# Crystals that contain selenium compared by volumes per atom

Below you'll find volumes per atom for 8 crystals that contain selenium. These are calculated values (PBE, run in the unnamed code). The mean atomic mass is taken from the formula, not from any of the calculations.

```
crystal,structure,volume per atom (Å³),mean atomic mass (u)
GaBiSe2,P4/mmm,25.81,109.16
YTaSe3,cubic perovskite,25.13,101.35
SnSe,P6_3/mmc,34.48,98.84
Cd2Se3,R-3m,26.04,92.35
ZnSe3,Cu3Au type,20.25,75.57
Zn3SeS2,I-4m2,21.25,56.54
Al3SiSe4,I4/mmm,20.42,53.11
Be3Se4,P-4m2,19.97,48.99
```

Broadly, the crystals with a larger volume per atom are the ones with a higher mean atomic mass, though there are exceptions. SnSe doesn't fit that tendency. Its volume per atom is larger than that of GaBiSe2 (34.48 Å³ against 25.81 Å³), yet its mean atomic mass is lower (98.84 u against 109.16 u). At the top end for volume per atom is SnSe with 34.48 Å³. At the bottom is Be3Se4 with 19.97 Å³. ZnSe3 and Be3Se4 have nearly the same volume per atom (20.25 Å³ and 19.97 Å³), but clearly different values of mean atomic mass: 75.57 u and 48.99 u.